# Calculated transverse speed of sound, minimum optical phonon frequency, Poisson's ratio and elastic constant C33 of crystals of space group R-3

The transverse speed of sound, minimum optical phonon frequency, Poisson's ratio and elastic constant C33 given below for 10 crystals of space group R-3 were obtained from PET-OMat-S calculations performed with UPET.

| crystal | transverse speed of sound (km/s) | min. optical phonon at Γ (cm⁻¹) | Poisson's ratio | C33 (GPa) |
|---|---|---|---|---|
| TaW6 | 2.554 | 133 | 0.310 | 422.50 |
| La2AlRuO6 | 3.006 | 94 | 0.344 | 251.86 |
| MgRuO3 | 3.043 | 132 | 0.349 | 240.55 |
| ScGaB2O6 | 4.778 | 200 | 0.272 | 233.35 |
| La2ScFeO6 | 2.998 | 33 | 0.318 | 227.93 |
| TaAl10Cu | 2.697 | 60 | 0.343 | 176.69 |
| TiFeBi2O6 | 2.306 | 79 | 0.316 | 157.12 |
| LaPb2BiO6 | 2.030 | 50 | 0.293 | 101.40 |
| Cu5AgSn6 | 1.757 | 47 | 0.336 | 98.89 |
| ZnCdC2S6 | 2.134 | -65 | 0.361 | 55.75 |

Across the table, the elastic constant C33 is highest for TaW6 (422.50 GPa) and lowest for ZnCdC2S6 (55.75 GPa). There is a broad tendency for the elastic constant C33 to increase with the minimum optical phonon frequency: entries with a higher minimum optical phonon frequency mostly show a higher elastic constant C33.

The trend does not hold for ScGaB2O6 and La2AlRuO6. The minimum optical phonon frequency is higher for ScGaB2O6 (200 cm⁻¹) than for La2AlRuO6 (94 cm⁻¹), but the elastic constant C33 of ScGaB2O6, 233.35 GPa, is lower than the 251.86 GPa of La2AlRuO6. A comparison of TiFeBi2O6 with La2ScFeO6 gives a further counter-example. Despite its higher minimum optical phonon frequency (79 cm⁻¹, against 33 cm⁻¹ for La2ScFeO6), TiFeBi2O6 shows an elastic constant C33 of 157.12 GPa, which is lower than the value of 227.93 GPa obtained for La2ScFeO6. In the phonon frequencies tabulated below, a negative entry stands for an imaginary frequency. Such a mode means that the structure is unstable in this form.